The values in this table are mean nearest-neighbour distance and surface energy for 13 films that contain sulfur, calculated in UPET at the PET-MAD-S 1.6 level.

| crystal | crystal structure | film | mean nearest-neighbour distance (Å) | surface energy (J/m²) |
|---|---|---|---|---|
| ZnCuS2(11-20) | P3m1 | 9.4 Å | 2.231 | 0.5 |
| RhWS2O2(010) | Cmmm | 4.0 Å | 2.123 | 1.7 |
| Pb4SeS3(11-20) | R-3m | 10.5 Å | 2.826 | 0.5 |
| Li2LuBiS4(010) | C2/m | 9.6 Å | 2.526 | 0.8 |
| NbS2(001) | I4_1/amd | 9.5 Å | 2.384 | 0.7 |
| ZnPbS2(11-20) | R3m | 3.9 Å | 2.366 | 0.3 |
| Na2SO4(010) | Fddd | 12.2 Å | 1.715 | 0.5 |
| Lu4S5O(100) | C2 | 4.9 Å | 2.448 | 0.7 |
| V2SiS2N2(11-20) | P-6m2 | 7.5 Å | 1.967 | 1.5 |
| NaS(10-10) | P-62m | 17.7 Å | 2.473 | 0.5 |
| SnS2(110) | I-42d | 7.8 Å | 2.342 | 0.6 |
| Zn2CdHgS4(010) | Cm | 3.9 Å | 2.307 | 0.3 |
| Sn2SeS(11-20) | R-3m | 10.5 Å | 2.783 | 0.4 |

Splitting the table helps here: the 3 crystals that contain zinc average 0.4 J/m² in surface energy, the others 0.8 J/m². I could not see any consistent connection between the surface energies and the mean nearest-neighbour distances in this set.